This table covers 7 crystals of space group P2/m. It shows the Young's modulus and volume per atom of each. The values were computed with PET-OMat-S, using UPET.

| crystal | Young's modulus (GPa) | volume per atom (Å³) |
|---|---|---|
| Co3AuSn4 | 101.79 | 18.6 |
| TiNb2N3 | 256.32 | 10.6 |
| Ru3WO8 | 263.36 | 11.0 |
| Sc7AlN8 | 350.80 | 11.2 |
| CrCoSb4 | 108.36 | 21.4 |
| Mn3Ni2Pd | 94.73 | 13.3 |
| NbVC | 245.77 | 12.6 |

Sc7AlN8 has the highest Young's modulus in the table, at 350.80 GPa. Mn3Ni2Pd has the lowest, at 94.73 GPa. The Young's modulus mostly falls as the volume per atom grows. A few crystals may break this pattern. Compare Sc7AlN8 with TiNb2N3. The volume per atom is larger for Sc7AlN8, at 11.2 Å³ against 10.6 Å³. The Young's modulus of Sc7AlN8, 350.80 GPa, is nevertheless higher than that of TiNb2N3, 256.32 GPa. Another exception follows from CrCoSb4 and Mn3Ni2Pd. For CrCoSb4, the volume per atom is 21.4 Å³. For Mn3Ni2Pd, it is 13.3 Å³. So CrCoSb4 has the larger volume per atom. The Young's modulus of CrCoSb4, however, is higher: 108.36 GPa against 94.73 GPa.